For 11 crystals of four elements, we calculated the band gaps with r2SCAN+SOC, using the unnamed plane-wave code. The results are collected in the following table. The crystal structures had been relaxed with HSE06 before these calculations. The column with the mean atomic mass needs no calculation, since the formula alone determines it.

| crystal | mean atomic mass (u) | band gap (eV) |
|---|---|---|
| Ba2LaTaO6 (R-3) | 69.05 | 4.184 |
| La2SeNF (C2/m) | 77.96 | 2.364 |
| SrCu2SiS4 (I-42m) | 46.38 | 1.719 |
| Y3Sc2InN6 (C2/m) | 46.29 | 1.054 |
| Y3Sc2GaN6 (C2/m) | 42.53 | 0.859 |
| Ca3ZrHf2N6 (C2/m) | 54.37 | 0.814 |
| ZnGaAgSe3 (Cm) | 79.98 | 0.501 |
| GaCdSbSe (R3m) | 95.72 | 0.355 |
| InCdAgSe3 (Cm) | 95.34 | 0.197 |
| InHgPSe (R3m) | 106.34 | 0.154 |
| Zn4CdTeSe4 (R3m) | 81.74 | 0.000 |

- The band gap is largest for Ba2LaTaO6 (4.184 eV) and smallest for Zn4CdTeSe4 (0.000 eV).
- In most cases, the crystal with the higher mean atomic mass has the smaller band gap.
- Ba2LaTaO6 and Y3Sc2GaN6 go against this tendency. With a mean atomic mass of 69.05 u, Ba2LaTaO6 is above Y3Sc2GaN6 (42.53 u), while the band gap of Ba2LaTaO6, 4.184 eV, is larger than that of Y3Sc2GaN6, 0.859 eV.